# Density, band gap and lattice parameter a of crystals of space group I-42d

Calculations with PW91 in VASP supply the density, band gap and lattice parameter a of 7 crystals of space group I-42d, which the following table sets side by side. One column, the mean atomic mass, stands apart: the formula determines it, not the calculations.

| crystal | density (g/cm³) | band gap (eV) | a (Å) | mean atomic mass (u) |
|---|---|---|---|---|
| LiBO2 | 2.82 | 7.3 | 4.2126 | 12 |
| SiS2 | 2.21 | 3.3 | 5.6315 | 31 |
| SiTe2 | 4.45 | 1.0 | 6.4970 | 94 |
| AgGaS2 | 4.54 | 0.9 | 5.7699 | 60 |
| GaAgSe2 | 5.42 | 0.2 | 6.0440 | 84 |
| GaAgTe2 | 5.68 | 0.2 | 6.4029 | 108 |
| InAgSe2 | 5.46 | 0.0 | 6.1921 | 95 |

- SiTe2 has the largest lattice parameter a in the table, 6.4970 Å, while LiBO2 has the smallest, 4.2126 Å.
- Where the lattice parameter a is larger, the mean atomic mass tends to be higher too.
- The trend does not hold for SiTe2 and GaAgTe2. The lattice parameter a of SiTe2 (6.4970 Å) exceeds that of GaAgTe2 (6.4029 Å), while the mean atomic mass of SiTe2 (94 u) is lower than the 108 u of GaAgTe2.
- The 4 crystals that contain silver have a mean lattice parameter a of 6.1022 Å, while the others average 5.4470 Å.

As a rule, band gaps calculated with PW91 fall below measured band gaps.